# Band gap, electron affinity and ionisation energy across films with (110) faces

This table gathers the band gap, electron affinity and ionisation energy of 7 films with (110) faces, all computed at the LAK level with VASP 6.6.1. The atomic positions and cell shapes come from a prior relaxation at the r2SCAN level.

```
crystal        crystal structure    film  band gap (eV)  electron affinity (eV)  ionisation energy (eV)
NbN(110)                  I4_1md   7.1 Å          0.215                     2.6                   2.812
TiCoBi(110)         half-Heusler  10.5 Å          0.384                     3.9                   4.249
GaP(110)             zinc blende   9.6 Å          1.578                     4.1                   5.726
Li4HN(110)                I4_1/a   5.1 Å          1.743                     1.6                   3.386
CaC2(110)                 I4/mmm  10.8 Å          2.014                     3.2                   5.256
Ba2YNbO6(110)              Fm-3m   9.0 Å          2.496                     3.1                   5.558
LiCl(110)              rock salt  19.7 Å          5.827                     1.3                   7.147
```

The spread in band gap is bounded by NbN(110), at 0.215 eV, and LiCl(110), at 5.827 eV. Read row by row, the table suggests that the ionisation energy mostly follows the band gap upward. The tendency does not hold everywhere. For CaC2(110), the band gap is 2.014 eV, above the 1.578 eV of GaP(110), but the ionisation energy of CaC2(110), 5.256 eV, is lower than that of GaP(110), 5.726 eV.